**Calculated product of resistivity and mean free path, density of states near the Fermi level and Drude plasma energy of crystals of space group Cmmm**

This table covers 8 crystals of space group Cmmm. For each, it gives the product of resistivity and mean free path, density of states near the Fermi level and Drude plasma energy, calculated with r2SCAN in the unnamed plane-wave code.

```
crystal    resistivity × mean free path (×10⁻¹⁶ Ω m²)  DOS within 0.2 eV of the Fermi level (states/eV per atom)  Drude plasma energy (eV)
PdPt3                                            4.20                                                        1.8                       7.7
TaWSi2Ge2                                       17.99                                                        0.2                       4.5
NbCo2Mo                                          5.76                                                        0.9                       6.8
Nb3Pd                                            7.97                                                        0.8                       6.0
Hf2NbN                                          15.80                                                        0.5                       3.9
HfTi2N                                          17.87                                                        0.4                       3.6
NbRu                                             6.76                                                        1.0                       6.1
AgMo3                                            8.13                                                        0.6                       6.6
```

Density of states near the Fermi level and product of resistivity and mean free path mostly run in opposite directions. A higher density of states near the Fermi level usually comes with a smaller product of resistivity and mean free path. Compare NbRu with NbCo2Mo. The density of states near the Fermi level of NbRu is higher, at 1.0 states/eV per atom against 0.9 states/eV per atom. But its product of resistivity and mean free path is larger, at 6.76 ×10⁻¹⁶ Ω m² against 5.76 ×10⁻¹⁶ Ω m². The highest density of states near the Fermi level in the table belongs to PdPt3 (1.8 states/eV per atom). The lowest density of states near the Fermi level belongs to TaWSi2Ge2 (0.2 states/eV per atom).